## Elemental crystals: volume per atom and density

For 15 elemental crystals we give the volume per atom and density. All values were computed with PBE using the unnamed plane-wave code.

```
crystal,volume per atom (Å³),density (g/cm³)
K (P6_422),91.5,0.7
La (P-3m1),37.7,6.1
Na (P2_1/c),36.7,1.0
Sn (P6_122),36.0,5.5
Yb (P6/mmm),35.3,8.1
Y (Fmmm),33.6,4.4
Te (Pm-3n),28.9,7.3
Sn (P2_13),28.1,7.0
Zr (Immm),22.9,6.6
As (Pm-3n),19.6,6.3
Ti (Fmmm),18.7,4.3
Pt (I4/mmm),15.9,20.4
Pt (R-3m),15.7,20.6
O (P2/c),10.9,2.4
C (C2),5.7,3.5
```

The extremes of volume per atom are K with 91.5 Å³ and C with 5.7 Å³. No clear link between the density and the volume per atom can be seen here. Density is the mean atomic mass divided by the volume per atom. With mass in u and volume in Å³, multiplying by 1.6605 gives g/cm³.